**Computed change in volume per atom and distance to the site's neighbours of scandium-doped crystals**

For 8 scandium-doped crystals, the change in volume per atom and distance to the site's neighbours listed in the table are results of calculations carried out with VASP at the rev-vdW-DF2 level.

\begin{tabular}{lrrrr}
\hline
crystal & crystal structure & defect & change in volume (\%) & mean distance to neighbours (Å) \\
\hline
WMoSe2S2 & P3m1 & Sc-doped, cell of 24 atoms & 1.9 & 2.553 \\
Hf3SeS5 & P3m1 & Sc-doped, cell of 36 atoms & -0.1 & 2.623 \\
TiMoTe2S2 & P3m1 & Sc-doped, cell of 24 atoms & 1.2 & 2.448 \\
ZrHfSe4 & P-3m1 & Sc-doped, +1.5\% biaxial strain in the (0001) plane, cell of 24 atoms & -1.0 & 2.699 \\
HfTe2 & CdI2 type & Sc-doped, cell of 27 atoms & 0.3 & 2.902 \\
ZrHf2Se4S2 & P3m1 & Sc-doped, cell of 36 atoms & -1.0 & 2.633 \\
WMoTe4 & P-6m2 & Sc-doped, −1.6\% biaxial strain in the (0001) plane, cell of 24 atoms & 0.7 & 2.842 \\
TaMoTe4 & P-6m2 & Sc-doped, cell of 24 atoms & 1.5 & 2.844 \\
\hline
\end{tabular}

Averaged over the 4 crystals that contain molybdenum, the change in volume per atom is 1.3 %, while the other crystals average −0.5 %. No consistent connection between the distance to the site's neighbours and the change in volume per atom emerges from these data.